Listed here are 11 crystals of three elements with their density of states near the Fermi level and formation energy, as calculated with r2SCAN+D3(BJ) in GPAW.

```
crystal           DOS within 0.2 eV of the Fermi level (states/eV per atom)  formation energy (eV/atom)
Pt2SnSe6 (P-3m1)                                                       0.09                       −0.43
SnTeSe (P2_1/m)                                                        0.14                       −0.26
MoSnS4 (Cm)                                                            0.29                       −0.48
NbPtS4 (P-3m1)                                                         0.37                       −0.88
TiNbS4 (P-3m1)                                                         0.38                       −1.43
AgSe2N (Imm2)                                                          0.42                        0.57
TiTaSe4 (P-3m1)                                                        0.43                       −1.11
Sn2TeSe3 (P3m1)                                                        0.50                       −0.13
TiPtTe4 (P2/m)                                                         0.51                       −0.54
VSnSe4 (P2/m)                                                          0.52                       −0.57
ReSeS (P-3m1)                                                          0.73                       −0.29
```

Sorting the crystals by formation energy brings no clear order into their density of states near the Fermi level. The highest density of states near the Fermi level in the table belongs to ReSeS (0.73 states/eV per atom), the lowest to Pt2SnSe6 (0.09 states/eV per atom). Among the crystals that contain tin, 5 in all, the density of states near the Fermi level averages 0.31 states/eV per atom. The remaining crystals average 0.47 states/eV per atom.